# Results for crystals of space group Pmm2 that contain carbon: volume per atom, density and density of states near the Fermi level

Below are the volume per atom, density and density of states near the Fermi level of 14 crystals of space group Pmm2 that contain carbon. They were calculated, not measured. The method was PBEsol, and the program was GPAW 26.7.0. The column of mean atomic mass was not calculated. It is derived from each formula.

| crystal | volume per atom (Å³) | mean atomic mass (u) | density (g/cm³) | DOS within 0.2 eV of the Fermi level (states/eV per atom) |
|---|---|---|---|---|
| Si5Ge2C | 17.983 | 37 | 3.44 | 0.051 |
| TiSiSnC | 16.951 | 52 | 5.06 | 0.701 |
| NbMoSiC | 13.309 | 57 | 7.14 | 0.470 |
| Nb2RuWC4 | 10.555 | 65 | 10.20 | 0.415 |
| GeSnPbC | 23.048 | 103 | 7.39 | 0.331 |
| NbSiSnC | 16.628 | 63 | 6.28 | 0.618 |
| NbWSiC | 13.383 | 79 | 9.83 | 0.438 |
| SiGe2C | 16.661 | 46 | 4.62 | 0.151 |
| Ge2SnPb3C2 | 23.728 | 114 | 7.96 | 0.276 |
| MgAlB2C2 | 10.546 | 16 | 2.54 | 0.188 |
| MoGeSnC | 18.797 | 75 | 6.61 | 0.503 |
| WMoC2 | 10.226 | 76 | 12.33 | 0.187 |
| CrMoC2 | 9.164 | 43 | 7.79 | 0.284 |
| NbCrSiC | 12.042 | 46 | 6.38 | 0.652 |

The density and the mean atomic mass tend to rise together. This holds for most, though not necessarily all, entries. CrMoC2 and NbSiSnC go against this tendency. CrMoC2 has the higher density, 7.79 g/cm³ against 6.28 g/cm³. Yet its mean atomic mass is lower, 43 u against 63 u.

NbSiSnC is less dense than CrMoC2, although its atoms are heavier. The reason is the space per atom. Each atom of NbSiSnC occupies 16.628 Å³. In CrMoC2 the value is 9.164 Å³. Nb2RuWC4 and GeSnPbC likewise contradict the tendency. Of the two, Nb2RuWC4 has the higher density (10.20 g/cm³ versus 7.39 g/cm³). The mean atomic mass of Nb2RuWC4 (65 u) is still lower than that of GeSnPbC (103 u). GeSnPbC has the heavier atoms of the two. It is nevertheless the less dense one. Its atoms take up more room: 23.048 Å³ against 10.555 Å³ for Nb2RuWC4. Density is mean atomic mass over volume per atom. The larger volume therefore explains the difference. The highest density in the table belongs to WMoC2, with 12.33 g/cm³. The lowest belongs to MgAlB2C2, with 2.54 g/cm³. In the series NbCrSiC 6.38 g/cm³, NbMoSiC 7.14 g/cm³, NbWSiC 9.83 g/cm³, one element moves down its group. The density rises at each step.